**Calculated maximum shift of a host atom, defect formation energy and outward shift of the neighbours for point defects in crystals that contain vanadium**

This brief covers 11 point defects in crystals that contain vanadium. Their maximum shift of a host atom, defect formation energy and outward shift of the neighbours were calculated with PET-MAD-S 1.6, run in UPET.

| crystal | crystal structure | defect | max. shift of a host atom (Å) | defect formation energy (eV) | mean outward shift of neighbours (Å) |
|---|---|---|---|---|---|
| V15Ru | Pm-3m | V vacancy (site 1 of 4), cell of 31 atoms | 0.12 | 3.27 | -0.12 |
| ZrVP | Pnma | V-on-P antisite, cell of 24 atoms | 0.07 | 4.56 | 0.03 |
| ZrVSi | P4/nmm | Si vacancy, cell of 23 atoms | 0.06 | 3.80 | -0.02 |
| V3Si | Pm-3n | Si-on-V antisite, cell of 32 atoms | 0.06 | -0.32 | 0.01 |
| TiVSi2 | Pmmm | Ti vacancy, cell of 31 atoms | 0.11 | 2.17 | -0.08 |
| NbVC2 | R-3m | Nb vacancy, cell of 27 atoms | 0.07 | 4.61 | -0.02 |
| Ta2V | I4/mmm | Ta vacancy, cell of 26 atoms | 0.12 | 3.34 | -0.03 |
| ScVB4 | Pmmm | B vacancy (site 2 of 2), cell of 23 atoms | 0.20 | 2.35 | 0.14 |
| V | bcc | V vacancy, cell of 31 atoms | 0.12 | 2.62 | -0.12 |
| VWSi2Ge2 | Amm2 | Ge-on-V antisite, cell of 36 atoms | 0.13 | 3.80 | 0.11 |
| Ta2VC3 | P-3m1 | Ta vacancy, cell of 23 atoms | 0.12 | 4.37 | 0.01 |

The data show no evident relation between the outward shift of the neighbours and the defect formation energy.

Only neutral defects are considered, with atoms exchanged with the pure elements.